## Crystals of space group P-3m1: computed volume per atom, minimum direct gap and density

r2SCAN calculations with the unnamed code were performed for 15 crystals of space group P-3m1, and the resulting volume per atom, minimum direct gap and density are given in the table. Unlike the other quantities, the mean atomic mass is fixed by the chemical formula and requires no calculation.

| crystal | volume per atom (Å³) | minimum direct gap (eV) | density (g/cm³) | mean atomic mass (u) |
|---|---|---|---|---|
| Mg2CdO3 | 10.55 | 2.877 | 5.5 | 34.84 |
| ZrGe3Sn2O9 | 13.80 | 2.868 | 5.5 | 46.03 |
| BaSr2MgSn2O8 | 15.33 | 2.940 | 5.4 | 50.16 |
| Li2AuCl3 | 18.43 | 2.299 | 4.8 | 52.87 |
| LaGa2N3 | 12.15 | 0.380 | 7.3 | 53.40 |
| Ba3Nb2ZnO9 | 13.76 | 3.579 | 6.5 | 53.81 |
| Ti3SnPb2O9 | 12.13 | 1.631 | 7.5 | 54.71 |
| Sb2O3 | 14.12 | 0.972 | 6.9 | 58.30 |
| Lu2Ge2O5 | 14.36 | 1.101 | 7.4 | 63.91 |
| CaCu2Se2 | 19.51 | 1.174 | 5.5 | 65.02 |
| CaMg2Sb2 | 28.46 | 2.027 | 3.9 | 66.44 |
| CaMn2Sb2 | 26.40 | 1.203 | 5.0 | 78.69 |
| Cu3IBr2 | 20.61 | 0.740 | 6.4 | 79.56 |
| Mg3Bi2 | 27.91 | 0.415 | 5.8 | 98.17 |
| GeSn2Te3 | 30.49 | 0.227 | 6.3 | 115.47 |

A broad inverse correlation between mean atomic mass and minimum direct gap is observed, with a higher mean atomic mass mostly going together with a smaller minimum direct gap. An exception is provided by CaMg2Sb2 and LaGa2N3: CaMg2Sb2 has the higher mean atomic mass (66.44 u against 53.40 u), yet its minimum direct gap is larger (2.027 eV against 0.380 eV). Averaged over the 7 crystals that contain oxygen, the minimum direct gap amounts to 2.281 eV. The average over the rest of the table is 1.058 eV.